**A table of minimum direct gap, electron affinity and ionisation energy for films with (010) faces**

We calculated the minimum direct gap, electron affinity and ionisation energy of 16 films with (010) faces with PW91, using GPAW 26.7.0, and collected the results in the table below. All structures had been relaxed with PBEsol before these calculations.

<table>
<tr><th>crystal</th><th>crystal structure</th><th>film</th><th>minimum direct gap (eV)</th><th>electron affinity (eV)</th><th>ionisation energy (eV)</th></tr>
<tr><td>In3As2P(010)</td><td>Imm2</td><td>19.2 Å</td><td>0.58</td><td>4.24</td><td>4.8</td></tr>
<tr><td>SnPb2TeSe2(010)</td><td>Immm</td><td>13.1 Å</td><td>0.53</td><td>3.47</td><td>3.9</td></tr>
<tr><td>Si3Ge2Sn(010)</td><td>Imm2</td><td>4.0 Å, H-capped</td><td>1.52</td><td>3.29</td><td>4.8</td></tr>
<tr><td>GaAlP2(010)</td><td>Pmc2_1</td><td>20.0 Å</td><td>1.64</td><td>3.83</td><td>5.5</td></tr>
<tr><td>MgZn2SnO4(010)</td><td>–</td><td>11 Å, Sn at the surface</td><td>2.41</td><td>3.28</td><td>5.4</td></tr>
<tr><td>In6Sb2AsP3(010)</td><td>Cm</td><td>19.5 Å</td><td>0.38</td><td>4.21</td><td>4.6</td></tr>
<tr><td>Nb2O5(010)</td><td>Pmmn</td><td>12.9 Å</td><td>2.07</td><td>4.80</td><td>5.9</td></tr>
<tr><td>GeSnO4(010)</td><td>Cmmm</td><td>6.6 Å</td><td>1.34</td><td>6.28</td><td>7.6</td></tr>
<tr><td>AlGa2InS6(010)</td><td>Cm</td><td>5.5 Å</td><td>1.59</td><td>4.19</td><td>5.8</td></tr>
<tr><td>Si5Sn(010)</td><td>Imm2</td><td>17.8 Å, H-capped</td><td>0.52</td><td>3.82</td><td>4.3</td></tr>
<tr><td>MgZn2CdO4(010)</td><td>–</td><td>11 Å, Cd at the surface</td><td>0.68</td><td>4.46</td><td>5.1</td></tr>
<tr><td>SnSiO4(010)</td><td>Cmmm</td><td>9.7 Å</td><td>1.28</td><td>5.65</td><td>6.9</td></tr>
<tr><td>MgZnO2(010)</td><td>–</td><td>11 Å, Mg at the surface</td><td>1.74</td><td>3.52</td><td>5.3</td></tr>
<tr><td>Al3GaSb3P(010)</td><td>Cm</td><td>10.6 Å</td><td>0.89</td><td>4.21</td><td>4.8</td></tr>
<tr><td>Si7C(010)</td><td>Cm</td><td>3.6 Å</td><td>0.86</td><td>4.31</td><td>5.0</td></tr>
<tr><td>GeTe2O6(010)</td><td>P2_1/c</td><td>13.8 Å</td><td>2.56</td><td>4.26</td><td>6.8</td></tr>
</table>

- Of all entries, GeSnO4(010) has the highest ionisation energy (7.6 eV) and SnPb2TeSe2(010) the lowest ionisation energy (3.9 eV).
- There is a clear tendency here. Where the minimum direct gap is larger, the ionisation energy is usually higher too.
- MgZn2SnO4(010) and GeSnO4(010) go against this. MgZn2SnO4(010) has the larger minimum direct gap (2.41 eV against 1.34 eV), yet its ionisation energy is lower (5.4 eV against 7.6 eV).
- Crystals that contain oxygen (7 of them) average 6.1 eV in ionisation energy, against 4.8 eV for the remainder.